## Calculated minimum direct gap, effective hole mass and density for crystals of space group I-4m2

The table lists minimum direct gap, effective hole mass and density for 10 crystals of space group I-4m2. All values were calculated with HSE06 in VASP.

<table>
<tr><th>crystal</th><th>minimum direct gap (eV)</th><th>hole mass (mₑ)</th><th>density (g/cm³)</th></tr>
<tr><td>SiGeSn2O8</td><td>3.7</td><td>3.034</td><td>5.89</td></tr>
<tr><td>In3As2P</td><td>0.7</td><td>0.104</td><td>5.29</td></tr>
<tr><td>Al3As2P</td><td>2.5</td><td>0.284</td><td>3.29</td></tr>
<tr><td>Hf2SiGeO8</td><td>7.0</td><td>2.661</td><td>7.32</td></tr>
<tr><td>Al2AgAsSe2</td><td>1.9</td><td>0.393</td><td>4.52</td></tr>
<tr><td>KLiHgTe2</td><td>1.3</td><td>0.297</td><td>5.30</td></tr>
<tr><td>In2AgAsSe2</td><td>0.6</td><td>0.161</td><td>5.57</td></tr>
<tr><td>KLiCdTe2</td><td>2.2</td><td>0.610</td><td>4.33</td></tr>
<tr><td>KLiMgTe2</td><td>3.2</td><td>0.682</td><td>3.48</td></tr>
<tr><td>Sc2AgAsSe2</td><td>2.4</td><td>0.987</td><td>4.25</td></tr>
</table>

Minimum direct gap spans from 0.6 eV for In2AgAsSe2 to 7.0 eV for Hf2SiGeO8. So Hf2SiGeO8 has the largest minimum direct gap and In2AgAsSe2 the smallest minimum direct gap. Crystals with a larger minimum direct gap mostly have a larger effective hole mass as well. The trend is not strict. One exception is Al3As2P compared with Al2AgAsSe2. The minimum direct gap of Al3As2P is larger (2.5 eV against 1.9 eV). Its effective hole mass, 0.284 mₑ, is still smaller than the 0.393 mₑ of Al2AgAsSe2. Split the table in two. The 5 crystals that contain arsenic average 1.6 eV in minimum direct gap, the others 3.5 eV.